This table holds calculated values of the net spin moment per atom, mean nearest-neighbour distance, density and degree of spin polarisation near the Fermi level for 11 crystals with the cubic perovskite structure that contain oxygen. The calculations were done in VASP 6.6.1 at the r2SCAN level.

| crystal | net moment per atom (μB) | mean nearest-neighbour distance (Å) | density (g/cm³) | degree of spin polarisation (%) |
|---|---|---|---|---|
| LaMnO3 | 0.8 | 2.111 | 6.78 | 100 |
| BaFeO3 | 0.8 | 2.134 | 6.54 | 71 |
| CaFeO3 | 0.7 | 2.032 | 4.52 | 12 |
| TiVO3 | 0.6 | 2.064 | 4.40 | 100 |
| CaRuO3 | 0.4 | 2.111 | 5.30 | 66 |
| MgCrO3 | 0.4 | 2.008 | 4.05 | 100 |
| CrPbO3 | 0.4 | 2.087 | 8.90 | 100 |
| VAlO3 | 0.4 | 1.946 | 4.50 | 100 |
| BaVO3 | 0.2 | 2.132 | 6.42 | 100 |
| VPbO3 | 0.2 | 2.100 | 8.71 | 100 |
| SrVO3 | 0.2 | 2.083 | 5.44 | 93 |

There is a general tendency for the density to be higher in crystals whose mean nearest-neighbour distance is larger. An exception appears with BaVO3 and CrPbO3. The density of BaVO3 is lower (6.42 g/cm³, against 8.90 g/cm³ for CrPbO3), even though BaVO3 has the larger mean nearest-neighbour distance (2.132 Å, against 2.087 Å). The mean nearest-neighbour distance of CrPbO3 (2.087 Å) is close to that of SrVO3 (2.083 Å). Their density, however, is quite different, 8.90 g/cm³ for CrPbO3 and 5.44 g/cm³ for SrVO3. The largest mean nearest-neighbour distance in the table belongs to BaFeO3 (2.134 Å). The smallest mean nearest-neighbour distance belongs to VAlO3 (1.946 Å).